Crystals of three elements: volume per atom and density

For 10 crystals of three elements, the table gives the volume per atom and density, as calculated with PBE in VASP.

```
crystal           volume per atom (Å³)  density (g/cm³)
NaAlS2 (P3m1)                     23.8              2.0
GaAlAs2 (C2)                      23.7              4.3
GeSeS (Imma)                      21.9              4.6
YAgF4 (R-3m)                      15.3              4.9
NbCuO3 (R-3)                      11.8              5.7
Al2Ga5N7 (R-3m)                    9.4              6.3
Ni5Pd3Si8 (Pm)                    13.3              6.5
DyClO (P4/nmm)                    17.3              6.8
ZrHfO4 (Pmmn)                     11.4              8.1
HfTa3N4 (P4/mmm)                  11.0             14.7
```

Of all entries, NaAlS2 has the largest volume per atom and Al2Ga5N7 the smallest: 23.8 Å³ and 9.4 Å³. In most cases, the crystal with the larger volume per atom has the lower density.

DyClO and NbCuO3 go against this. DyClO has the larger volume per atom (17.3 Å³ against 11.8 Å³), yet its density is higher: 6.8 g/cm³ against 5.7 g/cm³. Although the volume per atom of DyClO exceeds that of NbCuO3, DyClO is denser. Its mean atomic mass is 71.3 u, compared with 40.9 u for NbCuO3, and this difference more than compensates for the larger volume.